Calculated Fermi velocity and density of states near the Fermi level are given for 10 crystals of space group P4/mmm. The calculations were done with LDA in FLEUR. The crystal structures were relaxed beforehand with PBEsol. This is a different method. The column of mean atomic mass comes from the formula, not from the calculations.

```
crystal  mean atomic mass (u)  mean Fermi velocity (×10⁵ m/s)  DOS within 0.2 eV of the Fermi level (states/eV per atom)
AuPd2Sn                 132.1                           4.351                                                        0.6
HfNbC2                   73.9                           7.026                                                        0.3
NbIr                    142.6                           6.286                                                        0.8
TiTaRu2                 107.7                           3.458                                                        0.8
NiRu                     79.9                           3.877                                                        1.3
TiGa                     58.8                           4.196                                                        0.7
PtW                     189.5                           4.773                                                        0.7
PtRh                    149.0                           3.983                                                        1.7
TaMoCN                   75.7                           6.498                                                        0.5
ZrWN2                    75.8                           6.193                                                        0.5
```

On the whole, the Fermi velocity is lower in crystals whose density of states near the Fermi level is higher. The trend is not without exceptions. One exception is NbIr compared with AuPd2Sn: NbIr has the higher density of states near the Fermi level of the two (0.8 states/eV per atom against 0.6 states/eV per atom), yet its Fermi velocity is higher (6.286 ×10⁵ m/s against 4.351 ×10⁵ m/s).